Calculated volume per atom and density of crystals of space group I-42d

I computed the volume per atom and density of 14 crystals of space group I-42d at the PBEsol level with SIESTA 5.4.2, and the table below summarizes the values.

| crystal | volume per atom (Å³) | density (g/cm³) |
|---|---|---|
| HfGe2N4 | 11.6 | 7.773 |
| TlCuSe2 | 25.7 | 6.886 |
| WS2 | 20.8 | 6.586 |
| MgGeBi2 | 34.7 | 6.163 |
| GaAgTe2 | 30.7 | 5.856 |
| TiCdN2 | 13.8 | 5.679 |
| AlCuTe2 | 27.1 | 5.287 |
| CdSiAs2 | 23.8 | 5.067 |
| ZrSe2 | 30.9 | 4.467 |
| CaSiAs2 | 23.7 | 3.815 |
| ScCuS2 | 20.5 | 3.504 |
| KGaS2 | 24.8 | 2.897 |
| LiYS2 | 24.9 | 2.669 |
| Mg2SeS | 24.8 | 2.669 |

- Of the crystals in the table, MgGeBi2 has the largest volume per atom (34.7 Å³) and HfGe2N4 the smallest (11.6 Å³).
- Within this set, the density and the volume per atom vary without any evident connection.
- Mean atomic mass in u, divided by volume per atom in Å³ and multiplied by 1.6605, gives the density in g/cm³.